### A survey of surface energy and net spin moment per atom in films with (010) faces

Calculations with PBEsol in the unnamed code supplied the surface energy and net spin moment per atom for the 8 films with (010) faces listed here.

| crystal | crystal structure | film | surface energy (J/m²) | net moment per atom (μB) |
|---|---|---|---|---|
| ZrVSe4(010) | Pc | 12.6 Å | 0.96 | 0.17 |
| RbCuBr3(010) | Pbcn | 6.1 Å | 0.09 | 0.19 |
| Ba3IrO6(010) | C2/m | 6.0 Å | 0.60 | 0.30 |
| MnCrAs2(010) | Pmc2_1 | 12.2 Å | 2.31 | 0.93 |
| CoRh(010) | Amm2 | 3.7 Å | 2.71 | 1.35 |
| Fe5CoNi2(010) | Cmm2 | 9.6 Å | 2.68 | 1.97 |
| Fe6Co5Ni(010) | Cmmm | 11.9 Å | 2.64 | 2.15 |
| Fe2Co(010) | Fmmm | 9.9 Å | 2.74 | 2.31 |

- The highest surface energy in the table belongs to Fe2Co(010) (2.74 J/m²), the lowest to RbCuBr3(010) (0.09 J/m²).
- There is a general tendency for the net spin moment per atom to be larger where the surface energy is higher.
- The tendency does not hold everywhere. For CoRh(010), the surface energy is 2.71 J/m², above the 2.64 J/m² of Fe6Co5Ni(010), but the net spin moment per atom of CoRh(010), 1.35 μB, is smaller than that of Fe6Co5Ni(010), 2.15 μB.
- A close match in surface energy does not guarantee a close match in net spin moment per atom. CoRh(010) and Fe2Co(010) lie at 2.71 J/m² and 2.74 J/m² in the one, yet at 1.35 μB and 2.31 μB in the other.
- Averaged over the 4 crystals that contain cobalt, the surface energy is 2.69 J/m². For the remainder, the average is 0.99 J/m².